# Computed lattice parameter b, lattice parameter a and density for crystals of space group Amm2 that contain phosphorus

Listed below are 16 crystals of space group Amm2 that contain phosphorus together with their lattice parameter b, lattice parameter a and density. These values were obtained from LDA calculations in GPAW 26.7.0.

```json
[
  {"crystal": "B2PN", "b (Å)": 6.70, "a (Å)": 2.81, "density (g/cm³)": 2.346},
  {"crystal": "W3Mo3B2P2", "b (Å)": 9.70, "a (Å)": 3.05, "density (g/cm³)": 12.372},
  {"crystal": "B4SbP3", "b (Å)": 6.61, "a (Å)": 3.29, "density (g/cm³)": 4.204},
  {"crystal": "B4BiP3", "b (Å)": 6.69, "a (Å)": 3.32, "density (g/cm³)": 5.433},
  {"crystal": "AlGa3P4", "b (Å)": 7.69, "a (Å)": 3.85, "density (g/cm³)": 3.722},
  {"crystal": "Ga4AsP3", "b (Å)": 7.76, "a (Å)": 3.88, "density (g/cm³)": 4.500},
  {"crystal": "AlGa3AsP3", "b (Å)": 7.76, "a (Å)": 3.88, "density (g/cm³)": 4.068},
  {"crystal": "Al3GaAsP3", "b (Å)": 7.76, "a (Å)": 3.88, "density (g/cm³)": 3.205},
  {"crystal": "Al4AsP3", "b (Å)": 7.76, "a (Å)": 3.88, "density (g/cm³)": 2.774},
  {"crystal": "Al2Ga2AsP3", "b (Å)": 7.76, "a (Å)": 3.88, "density (g/cm³)": 3.636},
  {"crystal": "Al4As3P", "b (Å)": 7.90, "a (Å)": 3.95, "density (g/cm³)": 3.465},
  {"crystal": "Al4SbAs2P", "b (Å)": 8.07, "a (Å)": 4.03, "density (g/cm³)": 3.673},
  {"crystal": "Ga2In2SbP3", "b (Å)": 8.19, "a (Å)": 4.06, "density (g/cm³)": 5.014},
  {"crystal": "Ga4Sb3P", "b (Å)": 8.34, "a (Å)": 4.17, "density (g/cm³)": 5.470},
  {"crystal": "Al2Ga2Sb3P", "b (Å)": 8.37, "a (Å)": 4.18, "density (g/cm³)": 4.734},
  {"crystal": "Al4Sb3P", "b (Å)": 8.40, "a (Å)": 4.19, "density (g/cm³)": 4.011}
]
```

In general, crystals with a larger lattice parameter b also have a larger lattice parameter a, although the relation is not strict. One exception is W3Mo3B2P2, compared with Ga4AsP3. Although the lattice parameter b of W3Mo3B2P2 is larger (9.70 Å against 7.76 Å), its lattice parameter a (3.05 Å) is smaller than that of Ga4AsP3 (3.88 Å). The largest lattice parameter b in the table belongs to W3Mo3B2P2 (9.70 Å). The smallest belongs to B4SbP3 (6.61 Å).